## Calculated elastic constant C11, elastic constant C12 and elastic constant C13 of crystals of three elements

We report here the elastic constant C11, elastic constant C12 and elastic constant C13 of 16 crystals of three elements. Each value comes from a rev-vdW-DF2 calculation run in CP2K 2026.2.

| crystal | C11 (GPa) | C12 (GPa) | C13 (GPa) |
|---|---|---|---|
| GaInN2 (R-3m) | 223.30 | 225 | 84 |
| ScInN2 (P3m1) | 213.85 | 115 | 98 |
| HfSeS (R3m) | 145.20 | 51 | 12 |
| Cd2TeSe (P4/mmm) | 86.00 | 49 | 32 |
| PtSnS4 (P-3m1) | 158.51 | 45 | 22 |
| Pb2TeSe (P4/mmm) | 74.35 | 45 | 7 |
| Al2TeC (R3m) | 167.01 | 37 | 22 |
| ZnSnS2 (R3m) | 84.12 | 34 | 9 |
| Hg2SeS (P-4m2) | 69.91 | 31 | 44 |
| HfSnS4 (P3m1) | 130.43 | 30 | 12 |
| Sb2Te2S (R3m) | 83.27 | 26 | 31 |
| SrP2C (R-3m) | 32.39 | 25 | 25 |
| GeSb2Se4 (R3m) | 87.47 | 25 | 24 |
| BiSbSe3 (R3m) | 84.66 | 24 | 24 |
| Sr2Bi2Se5 (P-3m1) | 79.86 | 22 | 26 |
| Sc4GeTe7 (P-3m1) | 79.05 | 20 | 15 |

At the upper end of the elastic constant C13 column stands ScInN2 with 98 GPa. At the lower end stands Pb2TeSe with 7 GPa. In this table, the elastic constant C12 and the elastic constant C13 show no clear relation to each other.